Using r2SCAN in the unnamed code, we calculate the minimum direct gap and electron affinity for each of 10 films that contain nitrogen. The table shows the values.

```
crystal,crystal structure,film,minimum direct gap (eV),electron affinity (eV)
Sn3N4(0001),P6_3/m,5.2 Å,0.33,5.622
InN(11-20),wurtzite,5.4 Å,0.56,4.751
Al2GaInN4(100),I-4,9.0 Å,0.81,4.314
GaAgBrN(11-20),R3m,5.0 Å,0.98,4.737
Sr2NF(001),Fd-3m,13.2 Å,1.20,1.326
YSc3InN5(110),I4mm,6.9 Å,1.23,2.366
Y2ScGaN4(11-20),R3m,6.6 Å,1.58,1.841
GaAlN2(100),P-4m2,4.7 Å,1.94,3.729
GeN2(001),Pa-3,9.4 Å,2.09,3.652
NaLi2Sc3N3Cl3(010),Cm,10.0 Å,2.81,1.941
```

We see electron affinity and minimum direct gap move in opposite directions in most rows: a crystal with a larger electron affinity usually has a smaller minimum direct gap. The tendency does not hold for GeN2(001) and Sr2NF(001). Although GeN2(001) has the larger electron affinity of the two, 3.652 eV against 1.326 eV, its minimum direct gap of 2.09 eV is larger than the 1.20 eV of Sr2NF(001). Among the crystals that contain scandium, 3 in all, the mean minimum direct gap is 1.87 eV. For the rest it is 1.13 eV. NaLi2Sc3N3Cl3(010) has the largest minimum direct gap in the table, 2.81 eV, and Sn3N4(0001) has the smallest minimum direct gap, 0.33 eV.